Elastic constant C11, lattice parameter a and formation energy of crystals of space group I-4m2, calculated values

The table below lists the elastic constant C11, lattice parameter a and formation energy of 8 crystals of space group I-4m2. I calculated all values with WC in SIESTA 5.4.2.

```json
[
  {"crystal": "Cd3TeS2", "C11 (GPa)": 83.1, "a (Å)": 4.305, "formation energy (eV/atom)": -0.5114},
  {"crystal": "Hg3TeS2", "C11 (GPa)": 85.2, "a (Å)": 4.361, "formation energy (eV/atom)": -0.2336},
  {"crystal": "MgZn2Se3", "C11 (GPa)": 89.3, "a (Å)": 4.089, "formation energy (eV/atom)": -0.8176},
  {"crystal": "In3SbP2", "C11 (GPa)": 98.0, "a (Å)": 4.354, "formation energy (eV/atom)": -0.1114},
  {"crystal": "Zn3TeS2", "C11 (GPa)": 109.2, "a (Å)": 4.004, "formation energy (eV/atom)": -0.5901},
  {"crystal": "SrGaCuP2", "C11 (GPa)": 164.2, "a (Å)": 3.847, "formation energy (eV/atom)": -0.6019},
  {"crystal": "CaGaCuP2", "C11 (GPa)": 170.4, "a (Å)": 3.771, "formation energy (eV/atom)": -0.5283},
  {"crystal": "HfGeO4", "C11 (GPa)": 314.5, "a (Å)": 3.834, "formation energy (eV/atom)": -2.5433}
]
```

Crystals with a larger lattice parameter a mostly have a lower elastic constant C11. The tendency does not hold for Hg3TeS2 and Cd3TeS2: although the lattice parameter a of Hg3TeS2 (4.361 Å) is larger than that of Cd3TeS2 (4.305 Å), the elastic constant C11 of Hg3TeS2 (85.2 GPa) is higher than that of Cd3TeS2 (83.1 GPa). The 3 crystals that contain sulfur have a mean elastic constant C11 of 92.5 GPa. For the others the mean is 167.3 GPa. I find the highest elastic constant C11 for HfGeO4 (314.5 GPa) and the lowest for Cd3TeS2 (83.1 GPa). For SrGaCuP2 the lattice parameter a is 3.847 Å, for HfGeO4 it is 3.834 Å, nearly the same value. The elastic constant C11, in contrast, is 164.2 GPa for SrGaCuP2 and 314.5 GPa for HfGeO4.